Listed below are 6 crystals of space group P-4m2 with their mean nearest-neighbour distance and transverse speed of sound. The values were calculated in GPAW 26.7.0 at the r2SCAN+D3(BJ) level.

```
crystal	mean nearest-neighbour distance (Å)	transverse speed of sound (km/s)
GaBP2	2.111	4.9
Cd2SeS	2.573	1.7
GaAlP2	2.361	4.1
Zn2SeS	2.356	2.6
CdZnS2	2.381	2.3
HgCdSe2	2.648	1.4
```

In most cases, a larger mean nearest-neighbour distance went with a lower transverse speed of sound. GaAlP2 and Zn2SeS went against this. With a mean nearest-neighbour distance of 2.361 Å, GaAlP2 exceeded Zn2SeS, at 2.356 Å, yet the transverse speed of sound of GaAlP2 was 4.1 km/s and thus higher than the 2.6 km/s of Zn2SeS. The mean nearest-neighbour distance ranged from 2.111 Å for GaBP2 to 2.648 Å for HgCdSe2.